Here are 12 point defects in crystals that contain ruthenium with their change in volume per atom and distance to the site's neighbours. The values were calculated with PBE, using the unnamed plane-wave code.

| crystal | crystal structure | defect | change in volume (%) | mean distance to neighbours (Å) |
|---|---|---|---|---|
| LuRuB4 | Pbam | 3.12% C | -0.38 | 1.742 |
| VRuN | I-4m2 | O-doped, cell of 30 atoms | 0.35 | 2.142 |
| TiRu2WO8 | Cmm2 | 3.12% F | 0.71 | 2.175 |
| Co4RuSi10 | Immm | Pd-doped, cell of 30 atoms | 2.21 | 2.488 |
| Al8CoCuRu2 | P4/mmm | Fe-doped, cell of 48 atoms | -0.80 | 2.500 |
| Al6CoRh3Ru2 | Pmmm | 16.7% Fe | -0.60 | 2.577 |
| Ba2Sr2RuMoO8 | Amm2 | Y-doped, cell of 42 atoms | -0.52 | 2.600 |
| Ru2SbP | Pmn2_1 | 25% Se | 4.87 | 2.612 |
| Co3RuSi3Ge | R3 | Pd-doped, cell of 32 atoms | 0.20 | 2.650 |
| Al2Ru | Fddd | Rh-doped, cell of 24 atoms | 0.35 | 2.676 |
| PtRu5 | P-6m2 | Cu-doped, +1.5% biaxial strain in the (0001) plane, cell of 24 atoms | -0.22 | 2.718 |
| Ru2SiGe | P2_1 | Rh-doped, cell of 32 atoms | 0.10 | 2.759 |

Knowing the change in volume per atom of a crystal here tells you little about its distance to the site's neighbours. Rh-doped Ru2SiGe has the largest distance to the site's neighbours in the table, at 2.759 Å. The smallest distance to the site's neighbours belongs to LuRuB4 with 3.12% C, at 1.742 Å.